# Notes on crystals with the wurtzite structure: lattice parameter c and volume per atom

We look at 6 crystals with the wurtzite structure in this table. The lattice parameter c and volume per atom were calculated with r2SCAN+D3(BJ), using GPAW.

```
crystal	c (Å)	volume per atom (Å³)
BAs	5.56	13.5
InN	5.70	15.4
HgSe	7.13	29.3
CdTe	7.54	34.3
HgF	8.19	17.2
HgI	9.89	38.5
```

Compare the lattice parameter c with the volume per atom. On the whole, a larger lattice parameter c comes with a larger volume per atom. The tendency does not always hold. For HgF the lattice parameter c is 8.19 Å, for HgSe it is 7.13 Å. The volume per atom of HgF is 17.2 Å³, which is smaller than the 29.3 Å³ of HgSe. The volume per atom spans a range from 13.5 Å³ for BAs to 38.5 Å³ for HgI.